# Calculated values: formation energy, density of states near the Fermi level, density and volume per atom of crystals of space group P4/mmm

The following 7 crystals of space group P4/mmm are shown with formation energy, density of states near the Fermi level, density and volume per atom. The calculations used PBE and were run in VASP.

| crystal | formation energy (eV/atom) | DOS within 0.2 eV of the Fermi level (states/eV per atom) | density (g/cm³) | volume per atom (Å³) |
|---|---|---|---|---|
| MgSnS2 | -0.796 | 0.06 | 3.9 | 21.8 |
| Ca2VRhO6 | -2.139 | 0.45 | 4.7 | 11.5 |
| CsCu4As3 | -0.098 | 0.51 | 5.9 | 21.4 |
| ZrTiGe2 | -0.569 | 0.30 | 6.1 | 19.2 |
| Nd2VCrO6 | -2.743 | 1.53 | 7.0 | 11.5 |
| HfAl | -0.350 | 0.74 | 9.1 | 18.8 |
| TaWGe2 | 0.505 | 0.79 | 12.0 | 17.7 |

TaWGe2 has the highest density in the table, 12.0 g/cm³. MgSnS2 has the lowest density, 3.9 g/cm³. Most pairs of crystals follow one pattern. The one with the higher density also has the higher density of states near the Fermi level. Not every pair fits. For ZrTiGe2 the density is 6.1 g/cm³, for Ca2VRhO6 it is 4.7 g/cm³, so ZrTiGe2 has the higher density. Its density of states near the Fermi level, 0.30 states/eV per atom, is still lower than that of Ca2VRhO6, 0.45 states/eV per atom.